This table shows the lattice parameter a, linear thermal expansion coefficient at 300 K and shear modulus of 9 crystals of the CsCl type. None of the values is measured: all were calculated in Quantum ESPRESSO with LDA.

```
crystal,a (Å),linear thermal expansion at 300 K (×10⁻⁶/K),shear modulus (GPa)
CaTl,3.75,18.9,21.9
YMg,3.70,14.0,22.2
YHg,3.62,12.5,26.3
LaTl,3.88,12.1,15.0
AlNi,2.83,11.5,82.2
MnSi,2.74,10.1,128.3
FeSi,2.71,8.7,130.6
AlCo,2.79,8.7,126.2
AlRh,2.95,8.3,103.7
```

The shear modulus and the linear thermal expansion coefficient at 300 K tend to move in opposite directions: where the shear modulus is higher, the linear thermal expansion coefficient at 300 K is mostly smaller. YMg and LaTl are one example that goes against this tendency. YMg has the higher shear modulus (22.2 GPa against 15.0 GPa), but its linear thermal expansion coefficient at 300 K is larger: 14.0 ×10⁻⁶/K against 12.1 ×10⁻⁶/K.